For this exercise I calculated the minimum direct gap and electron affinity of 13 films that contain zirconium with PBEsol, running SIESTA, and collected the results in the table below.

```
crystal,crystal structure,film,minimum direct gap (eV),electron affinity (eV)
ZrHfSeO3(010),–,"10 Å, Se at the surface",2.17,4.679
ZrO2(001),Pnma,9.7 Å,3.89,2.116
ZrSiSO3(110),–,"9 Å, S at the surface",2.15,4.367
ZrHfSO3(010),–,"10 Å, S at the surface",2.32,4.699
ZrHfS4(010),P2_1/c,9.4 Å,0.70,5.502
ZrSiO4(001),I4_1/a,5.2 Å,4.10,3.281
ZrSiSeO3(110),–,"9 Å, Se at the surface",1.64,4.221
ZrTiO4(100),Pmn2_1,5.8 Å,4.07,3.273
BaZrS3(11-20),P3m1,6.7 Å,1.94,3.297
ZrHfO4(010),P2_1/m,7.2 Å,3.54,2.315
ZrS2(010),P2_1/c,12.7 Å,0.98,3.309
Ba2ZrS4(100),I4/mmm,7.4 Å,0.96,3.308
Ca2ZrSnS6(010),P2_1/c,10.5 Å,0.87,5.162
```

On the whole, electron affinity falls as minimum direct gap rises in this table, though not in every case. Not every pair fits. The electron affinity of ZrHfSO3(010) is larger than that of Ba2ZrS4(100) (4.699 eV against 3.308 eV), although the minimum direct gap of ZrHfSO3(010) is larger (2.32 eV against 0.96 eV). Of all entries, ZrSiO4(001) has the largest minimum direct gap, at 4.10 eV, and ZrHfS4(010) the smallest, at 0.70 eV.